## Calculated values of band gap and effective electron mass for crystals that contain magnesium

The table lists the band gap and effective electron mass of 10 crystals that contain magnesium, calculated with HSE06 in VASP.

\begin{tabular}{lrrr}
\hline
crystal & structure & band gap (eV) & electron mass (mₑ) \\
\hline
Mg2AlCuTe4 & I-42m & 2.518 & 0.170 \\
Mg2GaAuS4 & I-42m & 2.537 & 0.216 \\
MgZrInIr & F-43m & 1.131 & 0.917 \\
Mg3ZnC4N8 & C2 & 5.151 & 0.743 \\
MgCd3Se4 & P-43m & 1.998 & 0.141 \\
MgHgS2 & I-42d & 2.286 & 0.212 \\
Mg2AlCuSe4 & I-42m & 2.746 & 0.183 \\
MgZn2CdS4 & I-42m & 3.192 & 0.212 \\
MgZn2P2 & P-3m1 & 1.167 & 0.216 \\
Mg2AlCuS4 & I-42m & 3.522 & 0.248 \\
\hline
\end{tabular}

Within this table, the effective electron mass could not be predicted from the band gap. The effective electron mass ranged from 0.141 mₑ for MgCd3Se4 to 0.917 mₑ for MgZrInIr.